# Formation energy and volume per atom for a set of crystals of space group Cm that contain silver

Listed: formation energy and volume per atom of 7 crystals of space group Cm that contain silver, computed with PET-MAD-S 1.6 in UPET. The mean atomic mass is not a calculated result. It follows from the formula.

<table>
<tr><th>crystal</th><th>mean atomic mass (u)</th><th>formation energy (eV/atom)</th><th>volume per atom (Å³)</th></tr>
<tr><td>In5Ag4Sn3</td><td>113</td><td>0.011</td><td>22.879</td></tr>
<tr><td>InAg3</td><td>110</td><td>0.005</td><td>18.775</td></tr>
<tr><td>In5Ag4AuSn2</td><td>120</td><td>0.003</td><td>22.445</td></tr>
<tr><td>AlCuAg2</td><td>77</td><td>-0.006</td><td>15.096</td></tr>
<tr><td>Ag10P2S8I3Cl</td><td>76</td><td>-0.337</td><td>23.305</td></tr>
<tr><td>Zn2AlAgSe3S</td><td>67</td><td>-0.834</td><td>22.784</td></tr>
<tr><td>Zn2AlAgSeS3</td><td>55</td><td>-0.919</td><td>21.166</td></tr>
</table>

- The formation energy and the volume per atom appear unrelated here.
- The volume per atom ranges from 15.096 Å³ for AlCuAg2 to 23.305 Å³ for Ag10P2S8I3Cl.
- A mean volume per atom of 22.418 Å³ is found for the 3 crystals that contain sulfur, against 19.799 Å³ for the rest.

Calculations like these leave open whether all of the crystals can be made. Some of them are only known on paper.